# A comparison of lattice parameter a and density for crystals of space group F-43m that contain arsenic

In the following table I have gathered the lattice parameter a and density of 6 crystals of space group F-43m that contain arsenic, which were obtained from PET-OMAD-S calculations carried out in UPET. Unlike the other columns, the mean atomic mass was not calculated but taken from the formula of each crystal.

```
crystal	a (Å)	density (g/cm³)	mean atomic mass (u)
In2AsP	11.97	5.201	84
AlInAs2	11.77	4.752	73
Al2SbAs	11.84	4.012	63
Ga2AsP	11.10	4.766	61
Al2AsP	11.15	3.068	40
Al2AsN	10.14	3.646	36
```

There is a tendency in the table for a higher mean atomic mass to go together with a larger lattice parameter a, even if not every crystal fits it. AlInAs2 does not follow this trend, however: its mean atomic mass is higher than that of Al2SbAs (73 u against 63 u), yet its lattice parameter a, 11.77 Å, is smaller than the 11.84 Å of Al2SbAs. Of all the crystals in the table, In2AsP has the largest lattice parameter a at 11.97 Å, while Al2AsN has the smallest lattice parameter a at 10.14 Å.